The maximum gap near the Fermi level, change in volume per atom and distance to the site's neighbours of 6 point defects in crystals that contain tin are given in the table. All of them were obtained from calculations with optB88-vdW in CP2K 2026.2.

| crystal | crystal structure | defect | max. gap near the Fermi level (eV) | change in volume (%) | mean distance to neighbours (Å) |
|---|---|---|---|---|---|
| SnC | wurtzite | Al-doped, cell of 36 atoms | 1.5 | -1.48 | 2.0678 |
| GeSnO4 | Cmmm | Si-doped, cell of 24 atoms | 0.9 | -2.34 | 1.8473 |
| BaAu2SnS4 | C222_1 | In-doped, cell of 32 atoms | 0.7 | -1.43 | 2.5270 |
| K2SnAs2S6 | P-3 | Si-doped, cell of 33 atoms | 0.7 | 3.06 | 2.0549 |
| PtSnS4 | P-3m1 | Bi-doped, +2% biaxial strain in the (0001) plane, cell of 24 atoms | 0.4 | 0.11 | 2.7321 |
| CdSnO3 | C2/m | 25% Sb | 0.3 | 2.37 | 2.1322 |

The change in volume per atom ranges from -2.34 % for Si-doped GeSnO4 up to 3.06 % for Si-doped K2SnAs2S6. The change in volume per atom and the maximum gap near the Fermi level mostly move in opposite directions here, with a larger change in volume per atom usually meaning a smaller maximum gap near the Fermi level. Compare Si-doped K2SnAs2S6 with Bi-doped PtSnS4: the change in volume per atom is 3.06 % for Si-doped K2SnAs2S6 and 0.11 % for Bi-doped PtSnS4, so Si-doped K2SnAs2S6 has the larger change in volume per atom. Even so, its maximum gap near the Fermi level of 0.7 eV is larger than the 0.4 eV of Bi-doped PtSnS4.